**Calculated values of defect formation energy and maximum shift of a host atom for point defects in crystals that contain oxygen**

This table collects our PET-OMAD-S results for the defect formation energy and maximum shift of a host atom of 12 point defects in crystals that contain oxygen. We run all calculations in UPET.

| crystal | crystal structure | defect | defect formation energy (eV) | max. shift of a host atom (Å) |
|---|---|---|---|---|
| Ba2LaTaCu2O8 | P4/mmm | Ta-on-Cu antisite, cell of 28 atoms | -5.143 | 0.3 |
| Ga2CO | P3m1 | Li interstitial, cell of 37 atoms | -0.521 | 1.0 |
| In2CdSnO4 | Pmm2 | Sn-on-Cd antisite, cell of 32 atoms | -0.033 | 0.3 |
| ZrO2 | P2_1/c | O vacancy (4-fold site), cell of 23 atoms | 1.346 | 0.1 |
| MgTi2O4 | spinel | Ti vacancy, cell of 27 atoms | 1.816 | 0.3 |
| CuScO2 | R-3m | Cu interstitial, cell of 29 atoms | 2.226 | 0.4 |
| Ca2CuBr2O2 | – | Br vacancy, sheet, cell of 27 atoms | 2.390 | 0.1 |
| Na2Ti2Sb2O | I4/mmm | Sb interstitial, cell of 36 atoms | 2.807 | 0.8 |
| LiTi2O4 | spinel | Ti vacancy, cell of 27 atoms | 3.076 | 0.3 |
| Zn4SiGeO8 | I-4 | Zn interstitial, cell of 29 atoms | 3.291 | 1.2 |
| TiSnPb2O6 | P4mm | Pb vacancy, cell of 39 atoms | 3.949 | 0.2 |
| TaAgO3 | R-3c | Ag-on-Ta antisite, cell of 30 atoms | 11.421 | 0.7 |

The defect formation energy ranges from -5.143 eV for the Ta-on-Cu antisite in Ba2LaTaCu2O8 to 11.421 eV for the Ag-on-Ta antisite in TaAgO3. In this table, defect formation energy and maximum shift of a host atom show no clear relation.